The table lists the elastic constant C33 and mean nearest-neighbour distance of 8 crystals of space group I4_1/a, calculated with MACE-MPA-0 in MACE.

```
crystal  C33 (GPa)  mean nearest-neighbour distance (Å)
In4Au         59.6                                2.907
BaTeO4        79.7                                2.010
Au2PbO4      171.4                                2.122
ScAsO4       180.7                                1.811
ScNbO4       184.3                                1.956
ZrNb2H4      249.5                                1.991
ZrCo2H4      263.8                                1.705
NbO2         327.2                                1.983
```

In4Au tops the table in mean nearest-neighbour distance with 2.907 Å. ZrCo2H4 sits at the bottom with 1.705 Å. The elastic constant C33 and the mean nearest-neighbour distance mostly move in opposite directions across the table. Compare ZrNb2H4 and ScAsO4. The elastic constant C33 of ZrNb2H4 is higher, 249.5 GPa against 180.7 GPa, yet its mean nearest-neighbour distance of 1.991 Å is larger than the 1.811 Å of ScAsO4.